Below are band gap, volume per atom and density for 9 crystals of space group Pm that contain tellurium. All values come from PBE calculations run in VASP 6.6.1.

| crystal | band gap (eV) | volume per atom (Å³) | density (g/cm³) |
|---|---|---|---|
| MgZn3TeSe2S | 0.6 | 25.043 | 4.46 |
| Zn4Te2SeS | 0.4 | 25.621 | 5.09 |
| Au2P3TeI2 | 0.0 | 28.557 | 6.31 |
| Sb2As2Te5Se | 0.3 | 31.124 | 5.92 |
| GeSnTe2 | 0.2 | 31.390 | 5.91 |
| InSbTe2Se | 0.0 | 31.821 | 5.96 |
| Cd4Te2SeS | 0.3 | 31.959 | 5.30 |
| Hg4Te2SeS | 0.0 | 32.832 | 7.39 |
| TaNbTe5 | 0.0 | 36.109 | 5.99 |

The volume per atom ranges from 25.043 Å³ for MgZn3TeSe2S to 36.109 Å³ for TaNbTe5. In general, the band gap decreases as the volume per atom increases, though not in every case. Compare Cd4Te2SeS and Au2P3TeI2. With 31.959 Å³, the volume per atom of Cd4Te2SeS is larger than the 28.557 Å³ of Au2P3TeI2, yet its band gap, 0.3 eV, is larger than 0.0 eV. In Zn4Te2SeS 25.621 Å³, Cd4Te2SeS 31.959 Å³, Hg4Te2SeS 32.832 Å³, each step down the group raises the volume per atom. The volume per atom hardly separates InSbTe2Se (31.821 Å³) from Cd4Te2SeS (31.959 Å³), while the band gap does, with 0.0 eV against 0.3 eV.

Volumes from PBE tend to be slightly larger than measured ones, which makes the densities slightly too low.